**Crystals that contain oxygen: maximum atomic spin moments**

Below are 10 crystals that contain oxygen. The columns give their maximum atomic spin moments. These values come from r2SCAN calculations in VASP. A separate relaxation with PBE+U gave the crystal structures. The column for mean atomic mass needs no calculation. It follows directly from the formula. Not all of these crystals are known to be makeable. Calculations like these cannot decide that. Some exist only on paper.

```
crystal,structure,mean atomic mass (u),max. spin moment of an atom (μB)
Li3VNi2O6,C2/m,23.76,1.5
NaV2CoO6,C2/m,27.98,1.0
BaV6O16,Amm2,30.39,0.0
BaNi2B2O7,Cmcm,32.36,1.9
KSr3V4O12,P2,34.89,1.0
CrCuSbO4,Imma,43.04,2.8
Co5HgO8,F-43m,44.52,2.6
Na3NiAg3O4,P6_3mc,46.84,1.8
VCrTlO4,Pmmn,53.04,2.9
Ba2FeWO6,I4/mmm,61.03,3.7
```

The largest maximum atomic spin moment belongs to Ba2FeWO6, with 3.7 μB. The smallest belongs to BaV6O16, with 0.0 μB. Crystals with a higher mean atomic mass mostly have a larger maximum atomic spin moment as well. This is a tendency, not a strict rule. BaV6O16 and Li3VNi2O6 go against this tendency. BaV6O16 has the higher mean atomic mass, 30.39 u against 23.76 u. Yet its maximum atomic spin moment is smaller, 0.0 μB against 1.5 μB. Consider the 5 crystals that contain vanadium. On average their maximum atomic spin moment is 1.3 μB. The other crystals average 2.6 μB.